### Crystals that contain yttrium: density of states near the Fermi level, density and formation energy

The table below lists the density of states near the Fermi level, density and formation energy of 10 crystals that contain yttrium, as calculated with r2SCAN in GPAW.

```
crystal            DOS within 0.2 eV of the Fermi level (states/eV per atom)  density (g/cm³)  formation energy (eV/atom)
Y3TiO6 (P-62m)                                                           0.4              4.0                      -3.435
YTe (zinc blende)                                                        0.6              4.5                      -1.112
YTe (WC type)                                                            1.3              6.1                      -1.508
YSb (CsCl type)                                                          0.6              6.4                      -0.964
YAg (Cmcm)                                                               0.8              6.6                      -0.332
YAgSn (P6_3mc)                                                           0.1              7.4                      -0.686
YCu2Sn (Heusler)                                                         0.3              7.8                      -0.384
YBi (CsCl type)                                                          0.8              8.4                      -0.754
LuYZnOs (F-43m)                                                          0.5             10.8                      -0.346
LuYAuOs (F-43m)                                                          0.5             13.2                      -0.548
```

A general tendency may be observed here: the higher the formation energy, the higher, as a rule, the density. One exception is YAg. Its formation energy of -0.332 eV/atom exceeds the -0.754 eV/atom of YBi, while its density, at 6.6 g/cm³, is lower than that of YBi, at 8.4 g/cm³.